# Calculated lattice parameter a and maximum zone-centre phonon frequency without LO shift of crystals with the wurtzite structure that contain selenium

The following table summarises calculated lattice parameter a and maximum zone-centre phonon frequency without LO shift for 7 crystals with the wurtzite structure that contain selenium, obtained with PBEsol in VASP. The mean atomic mass given in the table is not a calculated result but follows directly from the chemical formula.

<table>
<tr><th>crystal</th><th>mean atomic mass (u)</th><th>a (Å)</th><th>max. phonon at Γ, no LO shift (cm⁻¹)</th></tr>
<tr><td>HgSe</td><td>140</td><td>4.346</td><td>175.4</td></tr>
<tr><td>CdSe</td><td>96</td><td>4.308</td><td>184.8</td></tr>
<tr><td>ZnSe</td><td>72</td><td>3.980</td><td>214.2</td></tr>
<tr><td>CuSe</td><td>71</td><td>3.718</td><td>233.7</td></tr>
<tr><td>NiSe</td><td>69</td><td>3.550</td><td>286.3</td></tr>
<tr><td>MgSe</td><td>52</td><td>4.219</td><td>289.1</td></tr>
<tr><td>BeSe</td><td>44</td><td>3.620</td><td>562.7</td></tr>
</table>

Sorting the crystals by mean atomic mass reveals a general tendency for the lattice parameter a to be larger where the mean atomic mass is higher. A counterexample is provided by CuSe, whose mean atomic mass of 71 u is higher than the 52 u of MgSe, while its lattice parameter a of 3.718 Å is smaller than that of MgSe, which is 4.219 Å.